For 7 crystals with the wurtzite structure we calculated the band gap, density and lattice parameter a with SCAN in VASP, and the table collects those values.

```
crystal  band gap (eV)  density (g/cm³)  a (Å)
ZnS               2.78              4.2  3.791
GaP               1.68              4.1  3.839
AgCl              1.51              4.5  4.231
BP                1.23              3.0  3.180
InP               1.04              4.8  4.151
CdSe              0.99              5.5  4.329
HgSe              0.00              8.0  4.351
```

- Now compare lattice parameter a with density: crystals with a larger lattice parameter a mostly have a higher density too.
- Against the trend, GaP has a larger lattice parameter a than ZnS, 3.839 Å against 3.791 Å, and a density that is lower, 4.1 g/cm³ against 4.2 g/cm³.
- For the lattice parameter a, the 3 crystals that contain phosphorus give a mean of 3.723 Å, and all the others a mean of 4.175 Å.
- So two crystals can match in lattice parameter a and still differ in density: CdSe and HgSe have 4.329 Å and 4.351 Å, but 5.5 g/cm³ and 8.0 g/cm³.
- Among these crystals, HgSe has the largest lattice parameter a, 4.351 Å, while BP has the smallest, 3.180 Å.